### Density of states near the Fermi level and lattice parameter c of crystals of space group P6_3mc that contain carbon from calculation

Below are 6 crystals of space group P6_3mc that contain carbon. For each one, VASP calculations at the PBE+D3(BJ) level give the density of states near the Fermi level and lattice parameter c shown.

| crystal | DOS within 0.2 eV of the Fermi level (states/eV per atom) | c (Å) |
|---|---|---|
| VPC2 | 0.65 | 11.044 |
| TaPC2 | 0.70 | 11.569 |
| NbPC2 | 0.72 | 11.650 |
| Si2GeC | 0.22 | 11.844 |
| GePb2C | 0.38 | 14.088 |
| NbBiC2 | 0.19 | 14.217 |

Sort the table by lattice parameter c, and the density of states near the Fermi level mostly decreases along it. Compare NbPC2 and VPC2: the lattice parameter c is 11.650 Å for NbPC2 and 11.044 Å for VPC2, while the density of states near the Fermi level is 0.72 states/eV per atom and 0.65 states/eV per atom. So NbPC2 has the larger lattice parameter c but a higher density of states near the Fermi level. If you average the density of states near the Fermi level over the 3 crystals that contain phosphorus, you get 0.69 states/eV per atom. For the remaining crystals you get 0.26 states/eV per atom.